This table holds bulk modulus and volume per atom for 7 elemental crystals. The values come from vdW-DF-cx calculations in VASP 6.6.1.

```
crystal	structure	bulk modulus (GPa)	volume per atom (Å³)
Ni	fcc	220.7	10.45
Ir	fcc	382.1	14.22
Pt	fcc	283.1	15.17
Al	fcc	80.2	16.35
Nb	bcc	180.2	17.82
Ge	diamond	63.7	23.60
Te	P3_121	36.8	32.39
```

Te has the largest volume per atom in the table (32.39 Å³), and Ni has the smallest (10.45 Å³). The volume per atom tends to be smaller where the bulk modulus is higher. One exception: Ir has a higher bulk modulus than Ni (382.1 GPa against 220.7 GPa), while its volume per atom is larger (14.22 Å³ against 10.45 Å³).